## Computed mean nearest-neighbour distance and maximum zone-centre phonon frequency without LO shift for crystals of two elements

The table reports mean nearest-neighbour distance and maximum zone-centre phonon frequency without LO shift for 9 crystals of two elements. These values were not measured but calculated, with vdW-DF3-opt1 in Quantum ESPRESSO.

```json
[
  {"crystal": "MgC2", "structure": "C2/m", "mean nearest-neighbour distance (Å)": 1.575, "max. phonon at Γ, no LO shift (cm⁻¹)": 1908},
  {"crystal": "CaC2", "structure": "C2/m", "mean nearest-neighbour distance (Å)": 1.686, "max. phonon at Γ, no LO shift (cm⁻¹)": 1895},
  {"crystal": "SiTe2", "structure": "Ibam", "mean nearest-neighbour distance (Å)": 2.549, "max. phonon at Γ, no LO shift (cm⁻¹)": 392},
  {"crystal": "CaF2", "structure": "fluorite", "mean nearest-neighbour distance (Å)": 2.345, "max. phonon at Γ, no LO shift (cm⁻¹)": 328},
  {"crystal": "Pt2Si", "structure": "antifluorite", "mean nearest-neighbour distance (Å)": 2.471, "max. phonon at Γ, no LO shift (cm⁻¹)": 326},
  {"crystal": "Pd2Si", "structure": "antifluorite", "mean nearest-neighbour distance (Å)": 2.463, "max. phonon at Γ, no LO shift (cm⁻¹)": 318},
  {"crystal": "GaAs", "structure": "zinc blende", "mean nearest-neighbour distance (Å)": 2.448, "max. phonon at Γ, no LO shift (cm⁻¹)": 262},
  {"crystal": "Ti3Sn", "structure": "Cu3Au type", "mean nearest-neighbour distance (Å)": 2.910, "max. phonon at Γ, no LO shift (cm⁻¹)": 243},
  {"crystal": "HfSe2", "structure": "CdI2 type", "mean nearest-neighbour distance (Å)": 2.659, "max. phonon at Γ, no LO shift (cm⁻¹)": 216}
]
```

Crystals with a higher maximum zone-centre phonon frequency without LO shift tend to have a smaller mean nearest-neighbour distance. One deviation is seen for SiTe2 compared with GaAs: the maximum zone-centre phonon frequency without LO shift is higher for SiTe2 (392 cm⁻¹) than for GaAs (262 cm⁻¹), whereas the mean nearest-neighbour distance of SiTe2 (2.549 Å) is larger than that of GaAs (2.448 Å). The mean nearest-neighbour distance is largest for Ti3Sn (2.910 Å) and smallest for MgC2 (1.575 Å).